Computed minimum direct gap and effective electron mass for crystals of two elements

Listed below are the minimum direct gap and effective electron mass of 6 crystals of two elements. All values were calculated with HISS in the unnamed plane-wave code.

| crystal | minimum direct gap (eV) | electron mass (mₑ) |
|---|---|---|
| ZnS (wurtzite) | 3.99 | 0.21 |
| BeSe (NiAs type) | 3.73 | 0.36 |
| Ag3P (ReO3 type) | 2.10 | 0.29 |
| Au3N (ReO3 type) | 1.88 | 0.19 |
| Cu3P (ReO3 type) | 1.60 | 0.29 |
| Na3P (ReO3 type) | 1.27 | 0.27 |

In this set, the minimum direct gap does not follow the effective electron mass in any clear way. Of all entries, BeSe has the largest effective electron mass and Au3N the smallest effective electron mass, with 0.36 mₑ and 0.19 mₑ.